This section reports the Debye temperature, density, Young's modulus and longitudinal speed of sound of 10 crystals that contain zirconium. The values were calculated with UPET, using PET-MAD-S 1.6+D3(BJ).

| crystal | structure | elastic Debye temperature (K) | density (g/cm³) | Young's modulus (GPa) | longitudinal speed of sound (km/s) |
|---|---|---|---|---|---|
| Zr2Zn4SiGeN8 | P1 | 513.43 | 5.685 | 186.14 | 6.8 |
| ZrSiSe | P4/nmm | 414.61 | 5.980 | 160.17 | 5.5 |
| ZrHfSn2S8 | C2/m | 286.24 | 4.572 | 69.32 | 4.2 |
| Zr3HfSn4S16 | P2/m | 292.22 | 4.289 | 68.06 | 4.3 |
| Zr3HfSi4S4 | I4mm | 504.19 | 5.752 | 214.84 | 6.5 |
| ZrPtGe | half-Heusler | 287.53 | 10.273 | 146.56 | 4.7 |
| Ba2ZrSnO6 | P4/mmm | 533.10 | 6.710 | 254.75 | 6.6 |
| ZrZn4SiGeSnN8 | P1 | 530.91 | 5.926 | 205.32 | 6.8 |
| ZrHfSi2S2 | Imma | 478.90 | 6.519 | 219.06 | 6.2 |
| ZrHf3Sn4S16 | P2/m | 280.69 | 4.857 | 70.49 | 4.1 |

When the crystals are compared in pairs, the one with the higher density usually also has the higher Young's modulus. A counterexample is ZrPtGe, whose density (10.273 g/cm³) is higher than that of Zr3HfSi4S4 (5.752 g/cm³) but whose Young's modulus (146.56 GPa) is lower than the value for Zr3HfSi4S4 (214.84 GPa). Calculations of this kind do not show whether all of these crystals can be made, and some of them exist only on paper.